### Calculated elastic constant C44 and volume per atom of crystals of two elements

Calculated values of elastic constant C44 and volume per atom are given for 11 crystals of two elements. All calculations were carried out in SIESTA at the RPBE level.

```
crystal    structure  C44 (GPa)  volume per atom (Å³)
MgTe        wurtzite         11                 35.87
Sr3In          Fm-3m         13                 41.93
CoAg         WC type         31                 15.33
In2O3           R-3c         52                 13.88
ZrC      zinc blende         58                 16.75
NiSi2       fluorite         65                 13.80
WO3        ReO3 type         69                 14.18
GaN         wurtzite         80                 12.18
FeCo       CsCl type        118                 11.90
AlCo       CsCl type        139                 11.86
TiC         P6_3/mmc        142                 12.37
```

The smallest volume per atom was calculated for AlCo, 11.86 Å³, whereas Sr3In reaches the largest volume per atom in the set, 41.93 Å³. In general, the volume per atom is smaller where the elastic constant C44 is higher. A counterexample is TiC, whose elastic constant C44 (142 GPa) is higher than that of FeCo (118 GPa) but whose volume per atom (12.37 Å³) is larger than the value for FeCo (11.90 Å³).